The values in the following table, the electron affinity, mean nearest-neighbour distance, surface energy and minimum direct gap of 12 films that contain gallium, were obtained from PBEsol calculations in GPAW 26.7.0.

```
crystal	crystal structure	film	electron affinity (eV)	mean nearest-neighbour distance (Å)	surface energy (J/m²)	minimum direct gap (eV)
CsGaSe3(010)	P2_1/c	6.4 Å	2.3	2.6238	0.1	2.097
Ga4InSb2As3(010)	Cm	4.2 Å	3.8	2.4800	0.5	1.488
GaIn2Sb3(010)	Imm2	20.3 Å	4.2	2.7094	0.5	0.218
LiGaS2(010)	Pna2_1	3.9 Å	3.5	2.2363	0.5	3.180
Ga2In2SbAs3(010)	Cm	10.6 Å	4.2	2.5281	0.5	0.664
Ga3AlAs4(11-20)	P3m1	10.0 Å	4.0	2.4419	0.6	1.384
GaAs(110)	zinc blende	10.0 Å	4.3	2.4502	0.7	1.044
Ga3In2As5(100)	C2	9.2 Å	4.0	2.5445	0.8	0.809
NaGaTe2(101)	I4/mcm	7.8 Å	3.9	2.7259	0.4	1.215
AlGa2As3(010)	Cmc2_1	6.9 Å	3.9	2.4181	0.6	1.281
Ga3InAs4(010)	Cm	10.2 Å	4.0	2.4690	0.5	1.068
GaAlAs2(11-20)	R3m	10.0 Å	4.5	2.4477	0.8	1.087
```

Among these crystals, CsGaSe3(010) has the smallest electron affinity, 2.3 eV, and GaAlAs2(11-20) the largest, 4.5 eV. On the whole, the electron affinity is smaller where the minimum direct gap is larger, although the rule is not strict. Not every pair fits, however. Compared with Ga3In2As5(100), GaAlAs2(11-20) has the larger minimum direct gap, 1.087 eV against 0.809 eV, and still its electron affinity of 4.5 eV is larger than the 4.0 eV of Ga3In2As5(100). The mean electron affinity is 4.1 eV for the 8 crystals that contain arsenic and 3.5 eV for those that do not.